Listed here are 15 crystals of space group C2 with their mean nearest-neighbour distance, band gap and formation energy. These are calculated values, obtained with LDA in the unnamed plane-wave code, not measurements. The mean atomic mass is given from the formula of each crystal. No calculation of the structure enters it.

```
crystal        mean nearest-neighbour distance (Å)  band gap (eV)  formation energy (eV/atom)  mean atomic mass (u)
Li2SN2O5                                    1.4371          1.196                       -1.07                    15
Li2S3N2O3                                   1.5296          0.276                       -0.68                    19
Li2S5N2O                                    1.6433          0.000                       -0.33                    22
LaScTaNbO8                                  1.9513          3.376                       -3.45                    49
LaLuNb2O8                                   1.9523          3.486                       -3.46                    52
LaScTa2O8                                   1.9573          3.639                       -3.49                    56
Li2TaNbO6                                   1.9634          3.696                       -2.88                    38
BaSr2Co3O6                                  1.9969          0.000                       -1.93                    49
Ba2SrCo3O6                                  2.0165          0.000                       -1.92                    53
Cu2SeO                                      2.0359          0.000                       -0.36                    56
Cu3AuSn4                                    2.5609          0.000                       -0.10                   108
Cu4AuSn                                     2.5777          0.000                       -0.01                    95
Cu3Au2Sn                                    2.5869          0.000                       -0.02                   117
Mg2ZnCd2HgTe6                               2.6982          0.895                       -0.48                   109
SnPbSeS                                     2.8310          0.000                       -0.52                   109
```

The highest formation energy in the table belongs to Cu4AuSn (-0.01 eV/atom). The lowest formation energy belongs to LaScTa2O8 (-3.49 eV/atom). The band gap and the formation energy tend to run in opposite directions here. Where the band gap is larger, the formation energy is mostly lower. Compare Mg2ZnCd2HgTe6 with BaSr2Co3O6: the band gap of Mg2ZnCd2HgTe6 is larger (0.895 eV against 0.000 eV), while its formation energy is higher (-0.48 eV/atom against -1.93 eV/atom). This runs against the tendency.